The calculations cover 11 crystals that contain ruthenium. They were run with LDA in VASP 6.6.1. The table collects the resulting formation energy and volume per atom. Mean atomic mass needs no calculation of the crystal. The formula fixes it.

| crystal | mean atomic mass (u) | formation energy (eV/atom) | volume per atom (Å³) |
|---|---|---|---|
| PtRu7 (P4/mmm) | 112.8 | 0.5224 | 13.779 |
| AgPtRu3 (R3m) | 121.2 | 0.2216 | 14.071 |
| TaCoAgRu (Pmmm) | 112.2 | 0.0261 | 13.777 |
| Al6CuRuMo (I4mm) | 46.9 | -0.0521 | 16.467 |
| Ga2CoRu (P4/mmm) | 74.9 | -0.3537 | 12.143 |
| NiPdRuSi6 (P3m1) | 48.3 | -0.3784 | 14.335 |
| NiRuSiGe (Pmn2_1) | 65.1 | -0.4911 | 13.033 |
| Ni3RuSi3Ge (R3) | 54.3 | -0.5164 | 11.662 |
| Zr2NbRu3Si3 (Amm2) | 73.6 | -0.8622 | 15.020 |
| HfV2RuS8 (P2/m) | 53.2 | -0.9802 | 16.499 |
| TiV2RuO8 (Imm2) | 31.6 | -2.6135 | 9.762 |

A higher formation energy usually means a higher mean atomic mass in this table. The link is a tendency, not an exact one. Al6CuRuMo and Zr2NbRu3Si3 do not fit the tendency. Al6CuRuMo has a higher formation energy (-0.0521 eV/atom, against -0.8622 eV/atom for Zr2NbRu3Si3). Its mean atomic mass is lower all the same (46.9 u, against 73.6 u). Of all crystals in the table, PtRu7 has the highest formation energy, at 0.5224 eV/atom. The lowest formation energy belongs to TiV2RuO8, at -2.6135 eV/atom.